**Minimum direct gaps of crystals with the half-Heusler structure**

Calculations with PBEsol in Elk give the minimum direct gaps of the 15 crystals with the half-Heusler structure shown in the table. Before these calculations, the structures were relaxed with r2SCAN. The mean atomic mass is not a calculated result but follows from the chemical formula.

| crystal | minimum direct gap (eV) | mean atomic mass (u) |
|---|---|---|
| HfIrSb | 0.9 | 164.2 |
| TaRuBi | 0.8 | 163.7 |
| TaRuSb | 1.8 | 134.6 |
| NbRuBi | 1.5 | 134.3 |
| ZrIrAs | 0.3 | 119.5 |
| NbRuSb | 1.4 | 105.2 |
| ScAuGe | 0.7 | 104.9 |
| ScPdSb | 1.1 | 91.0 |
| ScAuSi | 1.6 | 90.0 |
| ZrTeO | 0.9 | 78.3 |
| ScPdAs | 0.5 | 75.4 |
| NbRuP | 1.5 | 75.0 |
| ZrSeO | 1.3 | 62.1 |
| VCoSi | 1.0 | 46.0 |
| LiZnP | 1.5 | 34.4 |

No consistent connection between minimum direct gap and mean atomic mass appears in the table. Among these crystals the minimum direct gap is largest for TaRuSb (1.8 eV) and smallest for ZrIrAs (0.3 eV).